**The Fermi velocity and volume per atom of crystals of space group Pmm2 compared**

Here we look at 8 crystals of space group Pmm2. Their Fermi velocity and volume per atom, given in the table, come from calculations with PBE carried out in CP2K. The mean atomic mass is simply obtained from the formula of each crystal, not from the calculations. Volumes calculated with PBE are usually slightly larger than measured, which makes the densities slightly too low.

```
crystal  mean Fermi velocity (×10⁵ m/s)  mean atomic mass (u)  volume per atom (Å³)
GeSn2Pb                            5.91                129.31                  35.2
TaMoSnC                            3.69                101.91                  18.6
TaGeSnC                            4.76                 96.08                  20.3
InBSbAs                            6.38                 80.58                  23.8
TaNbSiC                            2.92                 78.49                  14.6
TaNbCN                             3.70                 74.97                  11.2
AlInSbN                            7.29                 69.39                  21.4
TiNbCN                             2.54                 41.70                  10.8
```

Broadly speaking, the crystals with a higher Fermi velocity are also those with a larger volume per atom, though the link is a tendency rather than a rule. A case that runs against it is AlInSbN, whose Fermi velocity of 7.29 ×10⁵ m/s exceeds the 5.91 ×10⁵ m/s of GeSn2Pb, while its volume per atom of 21.4 Å³ is smaller than the value for GeSn2Pb, 35.2 Å³.